Surface energy and mean nearest-neighbour distance for a set of films that contain silicon

The surface energy and mean nearest-neighbour distance were calculated for 10 films that contain silicon. The method is PET-OMat-S. The program is UPET.

```json
[
  {"crystal": "PdIrSi2(100)", "crystal structure": "Pmn2_1", "film": "8.7 Å", "surface energy (J/m²)": 1.668, "mean nearest-neighbour distance (Å)": 2.373},
  {"crystal": "Co2SiGe(100)", "crystal structure": "P2_1", "film": "13.4 Å", "surface energy (J/m²)": 1.396, "mean nearest-neighbour distance (Å)": 2.332},
  {"crystal": "IrRuSi4(11-20)", "crystal structure": "R-3m", "film": "4.0 Å", "surface energy (J/m²)": 1.242, "mean nearest-neighbour distance (Å)": 2.375},
  {"crystal": "MoSi3C4(11-20)", "crystal structure": "P3m1", "film": "4.6 Å", "surface energy (J/m²)": 2.220, "mean nearest-neighbour distance (Å)": 1.838},
  {"crystal": "Ni2Si(001)", "crystal structure": "Pnma", "film": "10.5 Å", "surface energy (J/m²)": 2.118, "mean nearest-neighbour distance (Å)": 2.300},
  {"crystal": "LaMn2Si2(101)", "crystal structure": "I4/mmm", "film": "11.3 Å", "surface energy (J/m²)": 1.608, "mean nearest-neighbour distance (Å)": 2.487},
  {"crystal": "SiGeO4(010)", "crystal structure": "Pmn2_1", "film": "8.7 Å", "surface energy (J/m²)": 0.680, "mean nearest-neighbour distance (Å)": 1.802},
  {"crystal": "TiTaSi2(11-20)", "crystal structure": "R-3m", "film": "7.1 Å", "surface energy (J/m²)": 1.760, "mean nearest-neighbour distance (Å)": 2.510},
  {"crystal": "NiPdSiGe(100)", "crystal structure": "Pmn2_1", "film": "10.3 Å", "surface energy (J/m²)": 1.219, "mean nearest-neighbour distance (Å)": 2.359},
  {"crystal": "TiSi2(100)", "crystal structure": "Cmcm", "film": "5.3 Å", "surface energy (J/m²)": 1.984, "mean nearest-neighbour distance (Å)": 2.488}
]
```

The mean nearest-neighbour distance ranges from 1.802 Å for SiGeO4(010) to 2.510 Å for TiTaSi2(11-20). There is no clear link between the mean nearest-neighbour distance and the surface energy here.